### Table of density, linear thermal expansion coefficient at 300 K, entropy at 298 K and longitudinal speed of sound for crystals of three elements

The table below lists the density, linear thermal expansion coefficient at 300 K, entropy at 298 K and longitudinal speed of sound of 8 crystals of three elements, as calculated with PET-OMAD-S in UPET 0.3.1.

```json
[
  {"crystal": "KNa3O2", "structure": "Pn-3m", "density (g/cm³)": 2.380, "linear thermal expansion at 300 K (×10⁻⁶/K)": 27.6, "entropy at 298 K (J/(K·mol of atoms))": 30, "longitudinal speed of sound (km/s)": 4.9},
  {"crystal": "Al3PN2", "structure": "I-4m2", "density (g/cm³)": 2.933, "linear thermal expansion at 300 K (×10⁻⁶/K)": 2.7, "entropy at 298 K (J/(K·mol of atoms))": 15, "longitudinal speed of sound (km/s)": 8.9},
  {"crystal": "ZnCd2S3", "structure": "P3m1", "density (g/cm³)": 4.683, "linear thermal expansion at 300 K (×10⁻⁶/K)": 4.9, "entropy at 298 K (J/(K·mol of atoms))": 34, "longitudinal speed of sound (km/s)": 4.4},
  {"crystal": "AlBSb2", "structure": "R3m", "density (g/cm³)": 5.046, "linear thermal expansion at 300 K (×10⁻⁶/K)": 3.7, "entropy at 298 K (J/(K·mol of atoms))": 28, "longitudinal speed of sound (km/s)": 4.7},
  {"crystal": "Ba4TeSe3", "structure": "Pm-3m", "density (g/cm³)": 5.111, "linear thermal expansion at 300 K (×10⁻⁶/K)": 16.2, "entropy at 298 K (J/(K·mol of atoms))": 48, "longitudinal speed of sound (km/s)": 3.5},
  {"crystal": "NbMo2B6", "structure": "R-3m", "density (g/cm³)": 7.350, "linear thermal expansion at 300 K (×10⁻⁶/K)": 9.6, "entropy at 298 K (J/(K·mol of atoms))": 16, "longitudinal speed of sound (km/s)": 8.2},
  {"crystal": "TiNiSn", "structure": "half-Heusler", "density (g/cm³)": 7.399, "linear thermal expansion at 300 K (×10⁻⁶/K)": 9.1, "entropy at 298 K (J/(K·mol of atoms))": 29, "longitudinal speed of sound (km/s)": 5.4},
  {"crystal": "MgScAu2", "structure": "Heusler", "density (g/cm³)": 10.711, "linear thermal expansion at 300 K (×10⁻⁶/K)": 15.6, "entropy at 298 K (J/(K·mol of atoms))": 41, "longitudinal speed of sound (km/s)": 3.8}
]
```

The entropies at 298 K range from 15 J/(K·mol of atoms) for Al3PN2 to 48 J/(K·mol of atoms) for Ba4TeSe3. When the crystals are compared in pairs, the one with the higher longitudinal speed of sound usually has the lower entropy at 298 K. A counterexample is KNa3O2, whose longitudinal speed of sound (4.9 km/s) is higher than that of AlBSb2 (4.7 km/s) but whose entropy at 298 K (30 J/(K·mol of atoms)) is higher than the value for AlBSb2 (28 J/(K·mol of atoms)).